### Results for crystals with the zinc-blende structure: minimum direct gaps

For 16 crystals with the zinc-blende structure, minimum direct gaps were calculated with B3LYP in PySCF. The table sums up what came out. The crystal structures had been relaxed beforehand with PBEsol. Keep in mind that the mean atomic mass is taken from the formula rather than calculated.

```
crystal	mean atomic mass (u)	minimum direct gap (eV)
InSb	118.29	0.3
GaAs	72.32	1.5
CuBr	71.72	1.9
CdS	72.23	2.4
ZnO	40.69	2.4
AgCl	71.66	2.6
ZnTe	96.49	2.6
ZnSe	72.18	2.6
AlSb	74.37	2.9
SiGe	50.36	3.0
GaP	50.35	3.1
GaN	41.87	3.3
AlAs	50.95	3.4
ZnS	48.72	3.6
AlP	28.98	4.8
LiCl	21.20	7.8
```

The largest minimum direct gap in the table belongs to LiCl, at 7.8 eV, and the smallest to InSb, at 0.3 eV. In most cases a higher mean atomic mass goes along with a smaller minimum direct gap.

Compare AlAs with ZnO: AlAs has the higher mean atomic mass, 50.95 u against 40.69 u, and still its minimum direct gap is larger, 3.4 eV against 2.4 eV. In GaN 3.3 eV, GaP 3.1 eV, GaAs 1.5 eV, where only one element changes down a group, the minimum direct gap decreases step by step.